The table below lists the defect formation energy and maximum shift of a host atom of 9 point defects in crystals that contain strontium, all calculated with PBE in GPAW 26.7.0.

| crystal | crystal structure | defect | defect formation energy (eV) | max. shift of a host atom (Å) |
|---|---|---|---|---|
| SrI2 | fluorite | Sr vacancy, cell of 23 atoms | 6.376 | 0.12 |
| BaSr3F8 | Pm-3m | Ba interstitial, cell of 25 atoms | 4.799 | 0.33 |
| SrGa2H2 | P-3m1 | Sr vacancy, cell of 29 atoms | 3.295 | 0.10 |
| SrH2 | Pnma | Li interstitial, cell of 25 atoms | 1.745 | 0.39 |
| SrLi3GaTe4 | P-43m | Te vacancy, cell of 35 atoms | 1.409 | 1.21 |
| SrGe2 | CdI2 type | N interstitial, cell of 28 atoms | 0.793 | 0.31 |
| SrC2 | I4/mmm | H interstitial, cell of 25 atoms | 0.642 | 0.27 |
| Sr2GaIn2Pb | P3m1 | Ga interstitial, cell of 25 atoms | 0.122 | 0.85 |
| BaSrH4 | P4/mmm | Sr-on-Ba antisite, cell of 24 atoms | -0.140 | 0.09 |

The defect formation energy and the maximum shift of a host atom show no clear relation in this table. No crystal here has a defect formation energy above that of the Sr vacancy in SrI2, 6.376 eV, and none falls below that of the Sr-on-Ba antisite in BaSrH4, -0.140 eV. The defects are neutral, and their energies refer to atoms exchanged with the pure elements.